The table below holds 16 crystals that contain oxygen. Its columns give the net spin moments per atom. The values come from calculations with BLYP in SIESTA 5.4.2. The atomic positions and cells had already been relaxed with PBEsol. The column for mean atomic mass comes from the chemical formula alone.

```
crystal     structure  mean atomic mass (u)  net moment per atom (μB)
MgCr2O4        spinel                 27.47                      0.86
Cr2NiO4        spinel                 32.38                      0.57
LiFePO4          Pnma                 22.54                      0.57
LaScFeBiO6         R3                 54.47                      0.50
SrRu2PbO6       Fm-3m                 59.30                      0.34
SrCaRu2O6       Fm-3m                 42.58                      0.34
TiV3O8           C2/m                 27.39                      0.25
CaY2CrO6          R-3                 36.59                      0.20
CaZrRu2O6         R32                 42.94                      0.20
TiVO4            Cmmm                 27.13                      0.17
TiVO4          Pmc2_1                 27.13                      0.17
TiAl3O6            R3                 22.48                      0.10
HfTiW2O8         P2/m                 60.17                      0.05
YFeAsO         P4/nmm                 58.92                      0.00
NiO              R-3m                 37.35                      0.00
Mg5CuO6          Cmmm                 23.42                      0.00
```

For MgCr2O4 and TiVO4 (Pmc2_1), the mean atomic mass nearly matches, at 27.47 u and 27.13 u. The net spin moment per atom clearly does not, at 0.86 μB and 0.17 μB. The mean atomic mass and the net spin moment per atom show no clear relation in this table. Split the table into two groups. The 3 crystals that contain chromium average 0.54 μB in net spin moment per atom. The rest average 0.21 μB.